Crystals of space group Pmm2, calculated density, formation energy and band gap

The table below lists the density, formation energy and band gap of 13 crystals of space group Pmm2, calculated with r2SCAN+rVV10 in the unnamed code.

<table>
<tr><th>crystal</th><th>density (g/cm³)</th><th>formation energy (eV/atom)</th><th>band gap (eV)</th></tr>
<tr><td>BaZr2PbO6</td><td>7.1</td><td>-3.2095</td><td>3.92</td></tr>
<tr><td>SrZr2PbO6</td><td>6.6</td><td>-3.1861</td><td>3.88</td></tr>
<tr><td>CaZr2PbO6</td><td>6.1</td><td>-3.1359</td><td>3.75</td></tr>
<tr><td>HfSi2GeO8</td><td>5.9</td><td>-2.5217</td><td>3.88</td></tr>
<tr><td>ZrSn2Pb3O9</td><td>8.7</td><td>-2.0146</td><td>2.57</td></tr>
<tr><td>TaSn2BiO6</td><td>7.5</td><td>-1.7940</td><td>1.87</td></tr>
<tr><td>MgGe5O6</td><td>4.7</td><td>-1.3644</td><td>0.78</td></tr>
<tr><td>HfTi2GeS8</td><td>3.9</td><td>-1.2254</td><td>0.41</td></tr>
<tr><td>NbWSe3S</td><td>7.3</td><td>-0.8819</td><td>0.00</td></tr>
<tr><td>TiTaMo2Se8</td><td>6.8</td><td>-0.8611</td><td>0.00</td></tr>
<tr><td>NiCu7Ag2Pt2</td><td>11.9</td><td>-0.0110</td><td>0.00</td></tr>
<tr><td>NiCu7Ag2Pd2</td><td>10.1</td><td>0.0174</td><td>0.00</td></tr>
<tr><td>NiCu7Ag2Ir2</td><td>12.0</td><td>0.1819</td><td>0.00</td></tr>
</table>

The band gap increased at every step down the group: CaZr2PbO6 3.75 eV, SrZr2PbO6 3.88 eV, BaZr2PbO6 3.92 eV. A larger band gap mostly went together with a lower formation energy. The trend did not hold for HfSi2GeO8 compared with CaZr2PbO6. Although HfSi2GeO8 had the larger band gap (3.88 eV versus 3.75 eV), its formation energy (-2.5217 eV/atom) was higher than that of CaZr2PbO6 (-3.1359 eV/atom). Of the entries, 7 contain oxygen. Their mean band gap was 2.95 eV, against 0.07 eV for the others.